Below, 11 point defects in crystals that contain palladium with their distance to the site's neighbours, change in volume per atom and substitution energy, each value calculated at the PBEsol level in VASP.

| crystal | crystal structure | defect | mean distance to neighbours (Å) | change in volume (%) | substitution energy (eV) |
|---|---|---|---|---|---|
| FePdSi4 | R-3m | Ni-doped, cell of 24 atoms | 2.35 | −2.7 | −0.3 |
| PdIrGe | P4/nmm | Al-doped, cell of 24 atoms | 2.49 | −0.1 | −0.4 |
| PdPtGe | P-62m | Ga-doped, cell of 27 atoms | 2.63 | −0.1 | −0.2 |
| NaPd3 | I4/mmm | Pt-doped, cell of 32 atoms | 2.78 | 0.0 | −0.1 |
| GaPd5As | P4/mmm | Ge-doped, cell of 28 atoms | 2.75 | 0.2 | 0.6 |
| Pd2Si | I4/mmm | Au-doped, +1.5% biaxial strain in the (001) plane, cell of 24 atoms | 2.71 | 0.2 | 1.1 |
| BaPd2 | cubic Laves | Li-doped, cell of 24 atoms | 2.76 | 0.3 | 0.8 |
| ScTaPd6 | P4/mmm | Zr-doped, cell of 32 atoms | 2.80 | 0.4 | 0.9 |
| BaPd2P2 | Fmmm | As-doped, cell of 30 atoms | 2.52 | 0.6 | 0.1 |
| TiPdGe | P-62m | Sb-doped, cell of 27 atoms | 2.67 | 2.1 | 0.6 |
| ZnAl4Pd | R-3m | In-doped, cell of 24 atoms | 2.76 | 3.2 | 0.7 |

Crystals with a larger distance to the site's neighbours tend to have a higher substitution energy as well, though not without exceptions. The tendency breaks for Pt-doped NaPd3 and Au-doped Pd2Si. Although the distance to the site's neighbours of Pt-doped NaPd3 (2.78 Å) is larger than that of Au-doped Pd2Si (2.71 Å), the substitution energy of Pt-doped NaPd3 (−0.1 eV) is lower than that of Au-doped Pd2Si (1.1 eV). The distance to the site's neighbours of Zr-doped ScTaPd6 is the largest in the set (2.80 Å), and that of Ni-doped FePdSi4 is the smallest (2.35 Å).